Below are calculated maximum shift of a host atom, outward shift of the neighbours and defect formation energy for 14 point defects in crystals that contain oxygen. Method: SevenNet-0+D3(BJ), program: SevenNet.

```
crystal     crystal structure                                      defect  max. shift of a host atom (Å)  mean outward shift of neighbours (Å)  defect formation energy (eV)
Sc3GaO6                   R-3         Sc-on-Ga antisite, cell of 40 atoms                            0.1                                  0.07                          -4.4
YAlO3                     R32          Y-on-Al antisite, cell of 40 atoms                            0.3                                  0.21                          -1.5
CuRhO2                   R-3m                Cu vacancy, cell of 27 atoms                            0.1                                  0.02                           0.6
SnO2                 P4_2/mnm                 O vacancy, cell of 23 atoms                            0.1                                 -0.05                           1.9
K4Br2O                 I4/mmm  K vacancy (14-fold site), cell of 34 atoms                            0.4                                  0.08                           2.1
Ba2ZnGe2O7            P-42_1m  O vacancy (next to 1 Ge), cell of 23 atoms                            0.2                                 -0.12                           3.7
KTaO3        cubic perovskite                 K vacancy, cell of 34 atoms                            0.0                                  0.02                           4.0
MgZn4CdO6                P3m1  Zn vacancy (site 2 of 4), cell of 35 atoms                            0.4                                  0.38                           5.3
Al3GaO6                    R3   O vacancy (site 1 of 2), cell of 39 atoms                            0.6                                 -0.06                           6.2
MgZn5O6                  P3m1   O vacancy (site 3 of 6), cell of 35 atoms                            0.3                                 -0.11                           6.2
MgZnO2                   P3m1  O vacancy (next to 4 Mg), cell of 31 atoms                            0.0                                 -0.04                           6.7
SiO2                   P3_221                Si vacancy, cell of 26 atoms                            0.3                                 -0.04                           7.4
RbBe2BO3F2                R32                 B vacancy, cell of 35 atoms                            0.1                                  0.02                          11.0
La4Ti3O12                 R-3  La vacancy (6-fold site), cell of 37 atoms                            0.3                                  0.12                          12.8
```

Of all the crystals here, the Sc-on-Ga antisite in Sc3GaO6 has the lowest defect formation energy, -4.4 eV, and the La vacancy in La4Ti3O12 the highest, 12.8 eV. Outward shift of the neighbours and defect formation energy don't follow each other in any obvious way here. The defects are neutral, and their energies refer to atoms exchanged with the pure elements.